For 9 crystals of space group P6_3/mmc, the table gives the mean nearest-neighbour distance and density of states near the Fermi level as calculated with PBEsol in VASP. The column of mean atomic mass needs no calculation. We read it off the formula.

```
crystal  mean nearest-neighbour distance (Å)  mean atomic mass (u)  DOS within 0.2 eV of the Fermi level (states/eV per atom)
MnCoSi                                 2.327                    47                                                      0.798
ScTaN2                                 2.196                    63                                                      0.019
CoGe                                   2.291                    66                                                      0.929
GaSe                                   2.648                    74                                                      0.391
ScNb2                                  2.784                    77                                                      1.166
MnIr3                                  2.630                   158                                                      0.976
Pt3Sn                                  2.824                   176                                                      0.566
LaTl2                                  3.148                   183                                                      0.612
Ir                                     2.712                   192                                                      0.990
```

Crystals with a larger mean nearest-neighbour distance mostly have a higher mean atomic mass as well. Compare Pt3Sn and Ir. The mean nearest-neighbour distance of Pt3Sn is larger, 2.824 Å against 2.712 Å, but its mean atomic mass is lower: 176 u against 192 u. The mean nearest-neighbour distance ranges from 2.196 Å for ScTaN2 to 3.148 Å for LaTl2.